## Mean nearest-neighbour distance, band gap and density for a set of crystals that contain aluminium

Below are mean nearest-neighbour distance, band gap and density of 11 crystals that contain aluminium, calculated with optB88-vdW using SIESTA.

```
crystal      structure  mean nearest-neighbour distance (Å)  band gap (eV)  density (g/cm³)
Al3Rh       Cu3Au type                                2.758          0.000            5.146
Al2Ru           I4/mmm                                2.623          0.000            6.011
Al2CuRu3         P-3m1                                2.582          0.000            8.584
AlIn5As4P2        Pmm2                                2.573          0.000            4.817
AlGaIn4P6         P3m1                                2.497          0.468            4.104
Al3BiSb2         I-4m2                                2.731          0.624            4.666
Al2GaAs3          P3m1                                2.495          0.857            4.019
AlGa2P3           P3m1                                2.399          1.367            3.365
InAlN2            R-3m                                2.173          1.541            6.433
ScAl2InN4         Cmmm                                2.186          1.837            5.209
LaAlO3          I4/mcm                                2.048          3.552            6.351
```

On the whole, mean nearest-neighbour distance runs against band gap: where the band gap is larger, the mean nearest-neighbour distance tends to be smaller. The trend does not hold for Al3BiSb2 and AlIn5As4P2. Although the band gap of Al3BiSb2 is larger (0.624 eV versus 0.000 eV), its mean nearest-neighbour distance is larger (2.731 Å versus 2.573 Å).